**Formation energy and mean nearest-neighbour distance of crystals that contain ruthenium**

Below are the formation energy and mean nearest-neighbour distance of 10 crystals that contain ruthenium. The values are results of mBEEF calculations carried out with VASP. The column of mean atomic mass is derived from the formula of each crystal rather than calculated.

| crystal | structure | formation energy (eV/atom) | mean atomic mass (u) | mean nearest-neighbour distance (Å) |
|---|---|---|---|---|
| HfTlIrRu | F-43m | −0.33 | 169 | 2.78 |
| HfInIrRu | F-43m | −0.68 | 147 | 2.76 |
| HfAlIrRu | F-43m | −1.10 | 125 | 2.68 |
| Ta2AlRu3 | P4/mmm | −0.64 | 115 | 2.66 |
| TaCo2Ru | P4/mmm | −0.18 | 100 | 2.60 |
| Ta4CrRu3N4 | I4mm | −0.59 | 95 | 2.11 |
| VRu | CsCl type | −0.31 | 76 | 2.58 |
| Al4Ni3Ru | P4/mmm | −0.82 | 48 | 2.49 |
| RuB2 | P6_3/mmc | −0.23 | 41 | 1.94 |
| Al5Ru | Pmmm | −0.31 | 39 | 2.59 |

The largest mean nearest-neighbour distance in the table is that of HfTlIrRu, 2.78 Å, and the smallest is that of RuB2, 1.94 Å. The mean nearest-neighbour distance and the mean atomic mass tend to increase together: crystals with a larger mean nearest-neighbour distance mostly have a higher mean atomic mass. One exception is Al5Ru. Its mean nearest-neighbour distance is larger than that of Ta4CrRu3N4 (2.59 Å against 2.11 Å), but its mean atomic mass, 39 u, is lower than that of Ta4CrRu3N4, 95 u. Although TaCo2Ru and Al5Ru are close in mean nearest-neighbour distance, at 2.60 Å and 2.59 Å, their mean atomic mass values of 100 u and 39 u are clearly different.